# Data on crystals that contain titanium: maximum atomic spin moment, mean nearest-neighbour distance and formation energy

Listed here are 9 crystals that contain titanium together with their maximum atomic spin moment, mean nearest-neighbour distance and formation energy, which were computed with PBE using VASP.

| crystal | structure | max. spin moment of an atom (μB) | mean nearest-neighbour distance (Å) | formation energy (eV/atom) |
|---|---|---|---|---|
| GdTiSO2 | P4/mmm | 6.6 | 2.215 | -2.44 |
| TiFe2Pd | P4mm | 2.8 | 2.565 | -0.23 |
| TiV2WO8 | P2/m | 1.4 | 1.939 | -2.43 |
| CeTiSO2 | P4/mmm | 1.0 | 2.229 | -2.45 |
| TiVO4 | Pmmm | 1.0 | 1.940 | -2.68 |
| HfTi2VO8 | Pmmm | 1.0 | 1.969 | -2.94 |
| TiAl3Co2 | P-3m1 | 0.6 | 2.530 | -0.20 |
| Ti4CuPd | P4/mmm | 0.3 | 2.605 | 0.24 |
| TiAl | WC type | 0.0 | 2.856 | -0.25 |

There is a general tendency for the mean nearest-neighbour distance to be larger in crystals whose formation energy is higher. The tendency does not hold for every pair. TiV2WO8 has the higher formation energy (-2.43 eV/atom against -2.45 eV/atom for CeTiSO2), yet its mean nearest-neighbour distance of 1.939 Å is smaller than that of CeTiSO2, at 2.229 Å. Of all the crystals in the table, Ti4CuPd shows the highest formation energy (0.24 eV/atom) and HfTi2VO8 the lowest (-2.94 eV/atom).